**Calculated density of states near the Fermi level, lattice parameter a and Fermi velocity for crystals of the CsCl type**

Calculated values of density of states near the Fermi level, lattice parameter a and Fermi velocity follow for 11 crystals of the CsCl type. Method: revPBE. Program: SIESTA. Note on the mass column: it is taken from the formula and was not calculated.

```
crystal  DOS within 0.2 eV of the Fermi level (states/eV per atom)   a (Å)  mean Fermi velocity (×10⁵ m/s)  mean atomic mass (u)
LiAg                                                         0.292  3.2221                             9.2                 57.41
YCu                                                          0.600  3.4820                             5.7                 76.23
IrRu                                                         1.730  3.1014                             3.6                146.64
NbW                                                          0.651  3.2559                             7.5                138.37
MnZn                                                         0.723  3.0510                             3.4                 60.16
YHg                                                          1.070  3.6915                             3.5                144.75
ZnAu                                                         0.233  3.1757                            15.6                131.18
ZnAg                                                         0.250  3.2092                            14.1                 86.62
LaBi                                                         0.990  4.1077                             3.3                173.94
AlCo                                                         0.463  2.8683                             3.0                 42.96
CaHg                                                         0.557  3.7286                             7.8                120.33
```

Sorting by density of states near the Fermi level roughly reverses the order by Fermi velocity. A higher density of states near the Fermi level mostly means a lower Fermi velocity. The trend fails for IrRu and AlCo. Of the two, IrRu has the higher density of states near the Fermi level, at 1.730 states/eV per atom against 0.463 states/eV per atom. Yet its Fermi velocity of 3.6 ×10⁵ m/s is higher than the 3.0 ×10⁵ m/s of AlCo. For crystals that contain zinc (3 of them), the average Fermi velocity is 11.0 ×10⁵ m/s. For the others it is 5.5 ×10⁵ m/s.